In the table, 9 crystals that contain tellurium are given with their band gap, density and volume per atom, which were obtained from r2SCAN calculations in the unnamed plane-wave code.

```
crystal     structure  band gap (eV)  density (g/cm³)  volume per atom (Å³)
AlCd2AgTe4       Pmm2           0.33              5.4                33.219
In2HgTe4         Ama2           0.56              6.1                36.389
Ag2HgSiTe4      I-42m           0.21              6.3                31.605
Cd2TeSe          R-3m           0.00              7.0                25.520
Lu5Sc3Te        P-62m           0.00              7.8                27.002
Hg3TeSe2         P3m1           0.00              7.8                31.495
YbTe        rock salt           0.00              8.1                30.881
Th2SiGeTe2     P4/mmm           0.00              8.4                27.142
CuPtTe2        P4/mmm           0.00             10.2                20.988
```

Crystals with a larger band gap tend to have a larger volume per atom as well. A mean volume per atom of 33.163 Å³ is found for the 3 crystals that contain mercury, compared with 27.459 Å³ for the rest.